### Crystals of space group Pmm2 with their calculated minimum direct gap, volume per atom and density

Listed are 12 crystals of space group Pmm2 and their minimum direct gap, volume per atom and density. The calculations used LDA and were carried out in CP2K. The mean atomic mass comes from the formula alone, not from the calculations.

<table>
<tr><th>crystal</th><th>mean atomic mass (u)</th><th>minimum direct gap (eV)</th><th>volume per atom (Å³)</th><th>density (g/cm³)</th></tr>
<tr><td>Al2GaBN4</td><td>24</td><td>3.000</td><td>9.203</td><td>4.3</td></tr>
<tr><td>ZrTiPb2O6</td><td>65</td><td>2.187</td><td>13.171</td><td>8.2</td></tr>
<tr><td>ZnSn3O4</td><td>61</td><td>1.623</td><td>16.650</td><td>6.1</td></tr>
<tr><td>Al3GaAs3P</td><td>51</td><td>1.439</td><td>21.665</td><td>3.9</td></tr>
<tr><td>Y2ScAlN4</td><td>38</td><td>1.330</td><td>13.790</td><td>4.6</td></tr>
<tr><td>Al3InAs4</td><td>62</td><td>1.275</td><td>23.502</td><td>4.4</td></tr>
<tr><td>AlGaIn2P4</td><td>56</td><td>1.254</td><td>22.242</td><td>4.2</td></tr>
<tr><td>MgCdSnO3</td><td>51</td><td>0.933</td><td>16.649</td><td>5.0</td></tr>
<tr><td>Al2GaInSb4</td><td>91</td><td>0.612</td><td>29.450</td><td>5.1</td></tr>
<tr><td>HgPb3Te3S</td><td>155</td><td>0.321</td><td>30.089</td><td>8.5</td></tr>
<tr><td>Si5Ge6Sn</td><td>58</td><td>0.249</td><td>21.551</td><td>4.5</td></tr>
<tr><td>AlGa5Sb5As</td><td>88</td><td>0.174</td><td>26.878</td><td>5.5</td></tr>
</table>

There is a broad trend in the table. A larger volume per atom tends to go with a smaller minimum direct gap, though not in every case. Compare Al3GaAs3P with MgCdSnO3. With 21.665 Å³ against 16.649 Å³, Al3GaAs3P has the larger volume per atom. Its minimum direct gap, however, is larger, at 1.439 eV against 0.933 eV.

Among these crystals, Al2GaBN4 has the largest minimum direct gap (3.000 eV) and AlGa5Sb5As the smallest minimum direct gap (0.174 eV). Compare Al3GaAs3P and Si5Ge6Sn. Their volumes per atom nearly match at 21.665 Å³ and 21.551 Å³, while their minimum direct gaps are 1.439 eV and 0.249 eV.